This table covers 12 crystals of space group P3m1 that contain silicon and gives density of states near the Fermi level and volume per atom for each. The values come from PBE calculations run in VASP 6.6.1.

| crystal | DOS within 0.2 eV of the Fermi level (states/eV per atom) | volume per atom (Å³) |
|---|---|---|
| Si3Ge2Sn | 0.072 | 23.8 |
| Si3Ge4Sn | 0.091 | 23.8 |
| Si5C | 0.098 | 17.0 |
| SiGe2Sn3 | 0.145 | 29.3 |
| SiGe4C3 | 0.172 | 14.8 |
| PdPtSi | 0.285 | 15.6 |
| Au7SiGe | 0.315 | 18.0 |
| TaSi3Ge2C2 | 0.363 | 15.1 |
| Pd2Ir2SiGe | 0.533 | 15.2 |
| Zr3Ni2PdSi3 | 0.568 | 17.7 |
| Co2RuMo3Si3 | 0.640 | 15.1 |
| HfMo2SiC2 | 0.779 | 13.1 |

Crystals with a higher density of states near the Fermi level tend to have a smaller volume per atom. Zr3Ni2PdSi3 and SiGe4C3 go against this. Zr3Ni2PdSi3 has the higher density of states near the Fermi level (0.568 states/eV per atom against 0.172 states/eV per atom) but the larger volume per atom (17.7 Å³ against 14.8 Å³). The crystals that contain tin, 3 of them, have a mean density of states near the Fermi level of 0.103 states/eV per atom. For those that do not, it is 0.417 states/eV per atom.

PBE usually gives volumes slightly larger than measured. Densities are therefore slightly too low.